The calculations covered 8 point defects in crystals that contain antimony. They were done in UPET 0.3.1 with PET-OMat-S. The table records the distance to the site's neighbours and change in volume per atom for each.

<table>
<tr><th>crystal</th><th>crystal structure</th><th>defect</th><th>mean distance to neighbours (Å)</th><th>change in volume (%)</th></tr>
<tr><td>AlGa5Sb6</td><td>P3m1</td><td>Pb-doped, cell of 36 atoms</td><td>2.9486</td><td>2.1</td></tr>
<tr><td>Al4GaSb2As3</td><td>R3m</td><td>Sn-doped, cell of 30 atoms</td><td>2.7643</td><td>1.9</td></tr>
<tr><td>In3Sb2As</td><td>Imm2</td><td>Se-doped, cell of 30 atoms</td><td>2.8312</td><td>1.1</td></tr>
<tr><td>GaIn5Sb6</td><td>Pm</td><td>10% Sn</td><td>2.9220</td><td>0.8</td></tr>
<tr><td>GeSnSb2</td><td>R3m</td><td>6.25% Se</td><td>2.7752</td><td>0.4</td></tr>
<tr><td>Al4GaSb5</td><td>Imm2</td><td>Ge-doped, cell of 30 atoms</td><td>2.4931</td><td>-1.3</td></tr>
<tr><td>Ga4In2SbAs5</td><td>P3m1</td><td>20% Si</td><td>2.4712</td><td>-1.4</td></tr>
<tr><td>In4Sb3P</td><td>P-43m</td><td>6.25% Zn</td><td>2.6290</td><td>-1.6</td></tr>
</table>

We saw a tendency in the table. Where the change in volume per atom was larger, the distance to the site's neighbours was mostly larger too. An exception appeared with Sn-doped Al4GaSb2As3. Its change in volume per atom of 1.9 % exceeded the 0.8 % of GaIn5Sb6 with 10% Sn. Its distance to the site's neighbours of 2.7643 Å was nonetheless smaller than that of GaIn5Sb6 with 10% Sn, which was 2.9220 Å.